Crystals of space group P3m1 that contain carbon, with lattice parameter a, formation energy and Fermi velocity

For each of 6 crystals of space group P3m1 that contain carbon, lattice parameter a, formation energy and Fermi velocity are given. These were obtained with vdW-DF-C09, run in SIESTA.

| crystal | a (Å) | formation energy (eV/atom) | mean Fermi velocity (×10⁵ m/s) |
|---|---|---|---|
| Sn3C | 3.4671 | 0.5444 | 6.0 |
| Si3C | 3.3974 | 0.2921 | 5.3 |
| VMoC | 2.9604 | -0.3959 | 4.7 |
| Ge3C | 3.6320 | 0.5980 | 4.4 |
| TaVC | 3.0016 | -0.5797 | 2.7 |
| NbVC | 3.0049 | -0.5092 | 2.4 |

The largest lattice parameter a is found for Ge3C (3.6320 Å), the smallest for VMoC (2.9604 Å). Where the formation energy is higher, the lattice parameter a is usually larger as well. Against this trend, the lattice parameter a of VMoC (2.9604 Å) is smaller than that of TaVC (3.0016 Å), even though the formation energy of VMoC (-0.3959 eV/atom) is higher than that of TaVC (-0.5797 eV/atom). The mean lattice parameter a is 2.9890 Å for the 3 crystals that contain vanadium and 3.4988 Å for all others. Going down a group in the series Si3C 3.3974 Å, Ge3C 3.6320 Å, Sn3C 3.4671 Å, the lattice parameter a does not change in one direction only.